Table of elastic constant C33, formation energy and Debye temperature for crystals that contain rhodium

The elastic constant C33, formation energy and Debye temperature listed here for 15 crystals that contain rhodium are calculated values (SevenNet-0, SevenNet).

<table>
<tr><th>crystal</th><th>C33 (GPa)</th><th>formation energy (eV/atom)</th><th>elastic Debye temperature (K)</th></tr>
<tr><td>Al2RhIr (P4/mmm)</td><td>251.7</td><td>−1.02</td><td>277</td></tr>
<tr><td>ThAlRh (P-62m)</td><td>169.2</td><td>−0.94</td><td>163</td></tr>
<tr><td>HfRhSi (P-62m)</td><td>214.1</td><td>−1.07</td><td>268</td></tr>
<tr><td>NiCuRh (P3m1)</td><td>319.9</td><td>0.05</td><td>365</td></tr>
<tr><td>CoNiRh (P3m1)</td><td>403.0</td><td>0.08</td><td>389</td></tr>
<tr><td>Al4Ni2RhRu (R-3m)</td><td>269.2</td><td>−0.81</td><td>335</td></tr>
<tr><td>CoRh (P-3m1)</td><td>371.9</td><td>0.07</td><td>358</td></tr>
<tr><td>TaRhIr2 (P4/mmm)</td><td>409.7</td><td>−0.68</td><td>251</td></tr>
<tr><td>Ni2RhMo (P3m1)</td><td>412.3</td><td>0.04</td><td>324</td></tr>
<tr><td>Al3NiRhIr (P3m1)</td><td>248.1</td><td>−0.92</td><td>234</td></tr>
<tr><td>PtRhRu2 (P3m1)</td><td>354.2</td><td>0.06</td><td>262</td></tr>
<tr><td>NiCuRh (I4mm)</td><td>256.4</td><td>0.05</td><td>378</td></tr>
<tr><td>Al2NiRh (P4/mmm)</td><td>219.4</td><td>−0.88</td><td>321</td></tr>
<tr><td>Fe2Rh2N (P4/mmm)</td><td>520.8</td><td>−0.04</td><td>362</td></tr>
<tr><td>TaCo2Rh (P4/mmm)</td><td>261.0</td><td>−0.32</td><td>294</td></tr>
</table>

The formation energy ranges from −1.07 eV/atom for HfRhSi to 0.08 eV/atom for CoNiRh. Crystals with a higher formation energy tend to have a higher elastic constant C33. An exception: NiCuRh (I4mm) has a higher formation energy than TaRhIr2 (0.05 eV/atom against −0.68 eV/atom), yet its elastic constant C33 is lower (256.4 GPa against 409.7 GPa). The 5 crystals that contain aluminium have a mean formation energy of −0.91 eV/atom, the others one of −0.18 eV/atom.